Listed below are 8 crystals of space group R-3m together with their elastic constant C11, elastic constant C12, formation energy and elastic constant C44. Each value is the result of a PET-OMat-S+D3(BJ) calculation performed in UPET.

| crystal | C11 (GPa) | C12 (GPa) | formation energy (eV/atom) | C44 (GPa) |
|---|---|---|---|---|
| LiInCl4 | 36.5 | 37 | −1.409 | 21.65 |
| ZrGe5N8 | 429.6 | 99 | −0.278 | 130.93 |
| Zr3Si3N8 | 299.2 | 182 | −1.135 | 52.24 |
| MgGeN2 | 439.2 | 98 | −0.562 | 128.26 |
| MgSnN2 | 375.4 | 97 | −0.494 | 101.70 |
| HfGe5N8 | 437.7 | 103 | −0.321 | 134.75 |
| Cs4ZrHfBr12 | 22.6 | 10 | −1.975 | 5.24 |
| MgPbN2 | 300.1 | 92 | 0.057 | 80.47 |

The highest elastic constant C11 in the table belongs to MgGeN2 (439.2 GPa), the lowest to Cs4ZrHfBr12 (22.6 GPa). As a rule, the crystals whose elastic constant C11 is higher are also those whose elastic constant C44 is higher. The tendency is not without exceptions.

One departure from the trend concerns MgGeN2 and ZrGe5N8. With an elastic constant C11 of 439.2 GPa, MgGeN2 lies above ZrGe5N8 at 429.6 GPa, but its elastic constant C44, 128.26 GPa, is lower than that of ZrGe5N8, 130.93 GPa. Dividing the table into the 3 crystals that contain germanium and the remainder gives mean elastic constants C11 of 435.5 GPa and 206.8 GPa, respectively. Descending one group of the periodic table gives the series MgGeN2 439.2 GPa, MgSnN2 375.4 GPa, MgPbN2 300.1 GPa. The elastic constant C11 decreases steadily along it.